**Table of net spin moments per atom for crystals of space group P4mm**

This table collects calculated net spin moments per atom for 9 crystals of space group P4mm. The method throughout is WC, and the program is FLEUR. Before these calculations, the structures had been relaxed with another method, PBEsol. The mean atomic mass is not a result of the calculations. It follows directly from the chemical formula.

```
crystal      mean atomic mass (u)  net moment per atom (μB)
CoCu2Sn                     76.18                       0.2
CoNiPtRu3                  102.65                       0.2
MnZn2Al2Ni3                 51.97                       0.3
EuIn2Si2                    87.55                       1.4
Co3Ni3Pt2                   92.88                       1.0
Mn3CoNiPt                   79.59                       2.2
MnFe2Pd5Pt2                108.89                       1.2
Fe3CoNiPt                   80.04                       1.8
MnFe2Ni5Pt2                 85.03                       1.2
```

No clear connection between the net spin moment per atom and the mean atomic mass can be seen in these data.